Crystals of three elements, calculated effective hole mass, effective electron mass and band gap

For 14 crystals of three elements, the effective hole mass, effective electron mass and band gap were calculated at the WC level in FLEUR MaX-R8.1. The results are tabulated below. All calculations used structures previously relaxed at the PBEsol level. The mean atomic mass was not a result of the calculations. It followed from the chemical formula.

```
crystal           mean atomic mass (u)  hole mass (mₑ)  electron mass (mₑ)  band gap (eV)
Al3Sb2As (P3m1)                  66.56           0.179               0.093          0.377
RbInSe2 (R-3m)                   89.56           0.529               0.130          1.031
Cu4ICl3 (P-43m)                  60.93           0.577               0.186          0.581
ScInN2 (P-4m2)                   46.95           1.105               0.268          1.245
HfSiC2 (P6_3mc)                  57.65           0.361               0.303          0.970
Al3As2P (P3m1)                   43.63           0.273               0.315          1.246
Al2InP3 (P3m1)                   43.62           0.295               0.341          1.165
ZrSn3C4 (P-43m)                  61.92           0.707               0.396          1.672
ZnBeS2 (P-4m2)                   34.63           0.434               0.406          2.932
Cs4ZnCl6 (Im-3m)                 73.61           2.750               0.515          4.037
Cs4HF3 (Pm-3m)                   73.71           0.545               0.644          2.742
Li5AgCl6 (P-3m1)                 29.61           3.469               0.723          3.237
BaHfS3 (P3m1)                    82.40           0.856               0.799          1.434
CaTa2O6 (P-31m)                  55.33           2.008               1.321          4.198
```

The effective electron mass was largest for CaTa2O6 (1.321 mₑ) and smallest for Al3Sb2As (0.093 mₑ). In most cases, the crystals with the larger effective electron mass also showed the larger band gap. Against the tendency, BaHfS3 shows a larger effective electron mass than ZnBeS2 (0.799 mₑ vs. 0.406 mₑ), while its band gap is smaller (1.434 eV vs. 2.932 eV).